**Crystals that contain magnesium compared by band gap, density, volume per atom and formation energy**

For this comparison I took 13 crystals that contain magnesium and calculated their band gap, density, volume per atom and formation energy with WC, using SIESTA 5.4.2.

```json
[
  {"crystal": "Mg3ZnCd2Te6", "structure": "Cm", "band gap (eV)": 1.4, "density (g/cm³)": 4.7, "volume per atom (Å³)": 33.2, "formation energy (eV/atom)": -0.5600},
  {"crystal": "MgCdSi2As4", "structure": "I-4", "band gap (eV)": 1.0, "density (g/cm³)": 4.3, "volume per atom (Å³)": 24.0, "formation energy (eV/atom)": -0.2035},
  {"crystal": "MgHg2TeSe2", "structure": "Immm", "band gap (eV)": 0.0, "density (g/cm³)": 8.3, "volume per atom (Å³)": 23.8, "formation energy (eV/atom)": -0.4971},
  {"crystal": "Li2MgPb", "structure": "P6_3/mmc", "band gap (eV)": 0.0, "density (g/cm³)": 4.5, "volume per atom (Å³)": 22.9, "formation energy (eV/atom)": -0.2461},
  {"crystal": "Mg8SiGe3", "structure": "Pm-3m", "band gap (eV)": 0.4, "density (g/cm³)": 2.8, "volume per atom (Å³)": 21.7, "formation energy (eV/atom)": -0.2727},
  {"crystal": "MgHgSi2S5O", "structure": "P1", "band gap (eV)": 0.7, "density (g/cm³)": 4.3, "volume per atom (Å³)": 17.5, "formation energy (eV/atom)": -0.8964},
  {"crystal": "MgCd3Sn2O6", "structure": "P3m1", "band gap (eV)": 0.0, "density (g/cm³)": 5.8, "volume per atom (Å³)": 16.5, "formation energy (eV/atom)": -1.3206},
  {"crystal": "MgZnCd2O4", "structure": "Pm", "band gap (eV)": 0.5, "density (g/cm³)": 5.6, "volume per atom (Å³)": 14.0, "formation energy (eV/atom)": -1.5732},
  {"crystal": "MgCu2", "structure": "cubic Laves", "band gap (eV)": 0.0, "density (g/cm³)": 6.0, "volume per atom (Å³)": 14.0, "formation energy (eV/atom)": -0.1506},
  {"crystal": "MgGe3O4", "structure": "P2_1/m", "band gap (eV)": 1.2, "density (g/cm³)": 4.8, "volume per atom (Å³)": 13.3, "formation energy (eV/atom)": -1.4910},
  {"crystal": "K2MgZnF6", "structure": "Fm-3m", "band gap (eV)": 5.9, "density (g/cm³)": 3.6, "volume per atom (Å³)": 13.2, "formation energy (eV/atom)": -3.0697},
  {"crystal": "KMg2ScF8", "structure": "Cm", "band gap (eV)": 5.2, "density (g/cm³)": 3.0, "volume per atom (Å³)": 13.1, "formation energy (eV/atom)": -3.5368},
  {"crystal": "Mg3CdF8", "structure": "C2/m", "band gap (eV)": 5.1, "density (g/cm³)": 3.8, "volume per atom (Å³)": 12.2, "formation energy (eV/atom)": -3.2650}
]
```

The volumes per atom range from 12.2 Å³ for Mg3CdF8 up to 33.2 Å³ for Mg3ZnCd2Te6. Crystals with a higher formation energy mostly turn out to have a larger volume per atom as well. The tendency does not hold for MgCu2 compared with Mg3ZnCd2Te6. Although the formation energy of MgCu2 is higher (-0.1506 eV/atom against -0.5600 eV/atom), its volume per atom, 14.0 Å³, is smaller than the 33.2 Å³ of Mg3ZnCd2Te6.

Band gaps from WC tend to fall below the measured ones.